**Band gaps across a set of crystals that contain gallium**

For 6 crystals that contain gallium, the band gaps were calculated with OFR2 using VASP, and the results are collected in the following table. The crystal structures were not relaxed with the method used for the properties but, in a preceding step, with r2SCAN. The mean atomic mass listed in the table is obtained from the formula, not from the calculations.

| crystal | mean atomic mass (u) | band gap (eV) |
|---|---|---|
| Sc7Ga5Ge6O30 (P1) | 32.9 | 3.38 |
| ScGa11Ge6O30 (P1) | 36.0 | 2.82 |
| ZnGa2O4 (spinel) | 38.4 | 2.57 |
| Ga4In3TlC6 (Pm) | 64.3 | 0.00 |
| GaInAs2 (Fd-3m) | 83.6 | 0.00 |
| Al2Ga5Bi3As4 (R3m) | 94.9 | 0.00 |

Taking the 3 crystals that contain oxygen as one group, their mean band gap comes to 2.92 eV, against 0.00 eV for all other crystals in the table. On the whole, the band gap runs against the mean atomic mass, with crystals of higher mean atomic mass mostly showing a smaller band gap.

Whether all of these crystals can be made is not something calculations of this kind can show, and some exist only on paper.